Results for crystals that contain magnesium: volume per atom and formation energy

Each of the 16 crystals that contain magnesium in the table was calculated with PBE in SIESTA, and the columns give the resulting volume per atom and formation energy.

```
crystal	structure	volume per atom (Å³)	formation energy (eV/atom)
Mg3ZnO4	Cmmm	9.87	-2.413
Mg2ZnO3	P-3m1	9.90	-2.331
Mg2SiSnO6	R3	10.48	-2.330
Ca2MgP2O8	R-3m	11.34	-2.639
MgCdO2	R-3m	11.74	-1.904
MgZnGe2O4	Cmmm	12.08	-1.304
Mg3SiGe2N6	P31m	12.14	-0.646
Mg3GaInO6	R3m	12.41	-2.245
Mg2Zn5CdO8	R3m	12.90	-1.706
Na4MgZnSi2O8	P1	13.08	-2.363
MgZnCd2O4	Pm	14.61	-1.523
Mg2ZnGe	Cmcm	19.10	-0.099
MgHgS2	P4/mmm	20.39	-0.790
Mg2Pt	antifluorite	20.81	-0.578
Mg6Te5Se	P-3m1	26.15	-0.901
Mg3Zn2CdTe6	Pm	32.91	-0.599
```

Crystals with a larger volume per atom mostly have a higher formation energy as well, though not without exception. Na4MgZnSi2O8 has a larger volume per atom than MgCdO2 (13.08 Å³ against 11.74 Å³), yet its formation energy is lower: −2.363 eV/atom against −1.904 eV/atom.

MgZnCd2O4 and Mg3SiGe2N6 also break the tendency: MgZnCd2O4 has the larger volume per atom, 14.61 Å³ compared with 12.14 Å³, while its formation energy of −1.523 eV/atom is lower than the −0.646 eV/atom of Mg3SiGe2N6. The 10 crystals that contain oxygen have a mean formation energy of −2.076 eV/atom, the others a mean of −0.602 eV/atom.